**Crystals that contain titanium: volume per atom, longitudinal speed of sound, bulk modulus and shear modulus**

For 7 crystals that contain titanium, we calculated the volume per atom, longitudinal speed of sound, bulk modulus and shear modulus with SevenNet-0, using SevenNet, and collect the results here.

\begin{tabular}{lrrrrr}
\hline
crystal & structure & volume per atom (Å³) & longitudinal speed of sound (km/s) & bulk modulus (GPa) & shear modulus (GPa) \\
\hline
TiSiP2O & Cc & 18.621 & 4.324 & 32.2 & 14.33 \\
TiNbO4 & P2\_1 & 12.084 & 5.871 & 99.5 & 46.62 \\
Ca2TiMnO6 & Fm-3m & 11.298 & 7.918 & 148.2 & 81.61 \\
HfTi4N4 & I4/m & 11.070 & 7.429 & 238.9 & 114.70 \\
HfTiN2 & Cm & 10.746 & 6.641 & 286.1 & 110.54 \\
Hf2Ti3TaN6 & Cm & 10.566 & 6.516 & 290.1 & 101.66 \\
ZrTiVN3 & I4mm & 10.388 & 7.817 & 251.7 & 94.50 \\
\hline
\end{tabular}

As the volume per atom rises, the bulk modulus mostly drops, though not in every case. Despite a volume per atom of 10.746 Å³, larger than the 10.388 Å³ of ZrTiVN3, HfTiN2 has a bulk modulus of 286.1 GPa, which is higher than the 251.7 GPa of ZrTiVN3. For the 3 crystals that contain oxygen, the mean volume per atom is 14.001 Å³, compared with 10.693 Å³ for all other entries. In this set, the volume per atom is largest for TiSiP2O (18.621 Å³) and smallest for ZrTiVN3 (10.388 Å³).